Computed maximum shift of a host atom and defect formation energy of point defects in crystals that contain tantalum

Here we list maximum shift of a host atom and defect formation energy for 12 point defects in crystals that contain tantalum. The calculations used PET-OMat-S+D3(BJ) and were run in UPET.

| crystal | crystal structure | defect | max. shift of a host atom (Å) | defect formation energy (eV) |
|---|---|---|---|---|
| Li16TaNbP8O | R3 | Cu interstitial, cell of 28 atoms | 2.170 | 0.085 |
| TaNbP2 | Imm2 | Ta-on-Nb antisite, −2% biaxial strain in the (001) plane, cell of 36 atoms | 0.005 | 0.100 |
| Ta2O5 | C2/c | O vacancy (site 1 of 3), cell of 27 atoms | 0.064 | 2.433 |
| NaTaO3 | P4/mbm | H interstitial, cell of 31 atoms | 0.526 | 2.856 |
| TaNb3P4 | C2 | P vacancy (site 3 of 3), cell of 31 atoms | 0.037 | 4.627 |
| TaAs | I4_1md | Ta-on-As antisite, cell of 36 atoms | 0.223 | 5.422 |
| ScTaS6 | Pm | Sc vacancy, cell of 31 atoms | 0.528 | 6.492 |
| LiTaO3 | R3c | Li-on-Ta antisite, cell of 40 atoms | 0.300 | 12.467 |
| Li2TaNbO6 | R3 | Nb vacancy, cell of 39 atoms | 0.464 | 15.589 |
| MgHfTa2O8 | C2 | Ta vacancy (site 1 of 2), cell of 23 atoms | 0.405 | 16.337 |
| LuTaO4 | P2/c | Ta vacancy, cell of 23 atoms | 0.267 | 17.287 |
| K2TaNbO6 | Fm-3m | Ta vacancy, cell of 39 atoms | 0.112 | 17.571 |

In this table, the defect formation energy says little about the maximum shift of a host atom. Among these crystals, the maximum shift of a host atom of the Cu interstitial in Li16TaNbP8O is largest, at 2.170 Å. The maximum shift of a host atom of the Ta-on-Nb antisite in TaNbP2 is smallest, at 0.005 Å. Of the crystals listed, 3 contain lithium. On average their maximum shift of a host atom is 0.978 Å. The other crystals average 0.241 Å.